The table lists the lattice parameter a, lattice parameter b and density of 6 crystals of space group I2_12_12_1, calculated with LDA in Quantum ESPRESSO 7.5.

```
crystal	a (Å)	b (Å)	density (g/cm³)
PNO	4.41	4.75	2.757
CdAsP	4.51	7.46	5.397
AsNO	4.78	5.08	3.975
CuBSeS	4.93	5.14	5.237
MgGeAsP	5.76	5.86	3.724
MgGeSbAs	6.03	6.20	4.543
```

In most pairs of crystals, the one whose density is higher also has the larger lattice parameter b. One departure from the trend concerns AsNO and MgGeAsP. The density is 3.975 g/cm³ for AsNO and 3.724 g/cm³ for MgGeAsP, while the lattice parameter b is 5.08 Å and 5.86 Å respectively, so the lattice parameter b of AsNO is smaller. The density ranges from 2.757 g/cm³ for PNO to 5.397 g/cm³ for CdAsP.